Using GPAW 26.7.0 with PBEsol, I obtained basal-plane product of resistivity and mean free path and bulk modulus for 9 crystals that contain carbon. These are listed in the table.

```
crystal	basal-plane product of resistivity and mean free path (×10⁻¹⁶ Ω m²)	bulk modulus (GPa)
ZrHfSiC (P4/mmm)	29.10	163.0
Ta2C (CdI2 type)	24.41	271.8
WC (WC type)	23.61	411.3
TaSiC2 (P3m1)	14.54	208.3
TaNbC2 (P-6m2)	10.90	296.7
HfTiCN (P4/mmm)	10.56	276.9
V2GeC (R3m)	9.96	201.9
ZrAlC2 (R-3m)	7.40	205.6
TaC (WC type)	5.96	310.3
```

The highest bulk modulus in the table belongs to WC (411.3 GPa), the lowest to ZrHfSiC (163.0 GPa). I see no clear relation between the bulk modulus and the basal-plane product of resistivity and mean free path in this table.